## Band gap and layer spacing, sheets that contain platinum

The table lists band gap and layer spacing for 6 sheets that contain platinum. All values are calculated with PBE+D3(BJ) in VASP.

| crystal | form | band gap (eV) | layer spacing (Å) |
|---|---|---|---|
| PtSeS | turned 180°, Se over Pt | 0.626 | 5.24 |
| HfPt3Se5S3 | 2 layers | 0.191 | 5.37 |
| Pt2SnSe3S3 | 2 layers | 0.746 | 5.38 |
| PtTe | 3 layers | 0.000 | 6.55 |
| Pt2TeSeS2 | 2 layers | 0.000 | 9.65 |
| Pt2TeSe2S | 2 layers | 0.000 | 9.70 |

The layer spacing of HfPt3Se5S3 (5.37 Å) is close to that of Pt2SnSe3S3 (5.38 Å), while their band gap differs clearly, 0.191 eV against 0.746 eV. Crystals with a larger layer spacing mostly have a smaller band gap. Pt2SnSe3S3 and PtSeS go against this. Pt2SnSe3S3 has the larger layer spacing (5.38 Å against 5.24 Å) but a larger band gap (0.746 eV against 0.626 eV). 3 crystals contain tellurium. Their mean band gap is 0.000 eV, that of the others 0.521 eV.